**Defect formation energy, outward shift of the neighbours and maximum shift of a host atom for a set of point defects in crystals that contain aluminium**

Each row gives one of 11 point defects in crystals that contain aluminium. The columns hold the defect formation energy, outward shift of the neighbours and maximum shift of a host atom, as calculated with r2SCAN in the unnamed plane-wave code.

| crystal | crystal structure | defect | defect formation energy (eV) | mean outward shift of neighbours (Å) | max. shift of a host atom (Å) |
|---|---|---|---|---|---|
| Al6InSb7 | R3m | Sb vacancy (site 1 of 7), cell of 41 atoms | 4.00 | -0.28 | 0.779 |
| AlGa | Pm | Al vacancy (next to 8 Al and 4 Ga), cell of 31 atoms | 0.45 | -0.06 | 0.143 |
| AlNi | R-3m | Ni-on-Al antisite, +1.6% biaxial strain in the (0001) plane, cell of 32 atoms | 1.53 | -0.05 | 0.103 |
| TiNbAl2Ru4 | R-3m | Ru-on-Ti antisite, cell of 32 atoms | 2.70 | -0.02 | 0.021 |
| Ti3Al8W | Amm2 | W-on-Ti antisite (site 1 of 3), cell of 36 atoms | 1.45 | -0.01 | 0.023 |
| TiAl2 | Cmmm | Al vacancy (site 3 of 3), cell of 35 atoms | 1.92 | -0.01 | 0.052 |
| HfAl2 | P6_3/mmc | Hf vacancy, cell of 35 atoms | 1.54 | 0.01 | 0.075 |
| AlAs | NiAs type | Al vacancy, cell of 71 atoms | 0.99 | 0.04 | 0.259 |
| AlIr | CsCl type | Al-on-Ir antisite, cell of 64 atoms | 0.15 | 0.04 | 0.052 |
| ThAl4C4 | I4/m | Al vacancy, cell of 26 atoms | 6.25 | 0.11 | 0.228 |
| Al3InSbAs2P | Amm2 | Sb-on-P antisite, cell of 32 atoms | 1.14 | 0.19 | 0.248 |

Of all entries, the Al vacancy in ThAl4C4 shows the highest defect formation energy (6.25 eV). The lowest defect formation energy belongs to the Al-on-Ir antisite in AlIr (0.15 eV). No clear link between defect formation energy and outward shift of the neighbours appears here.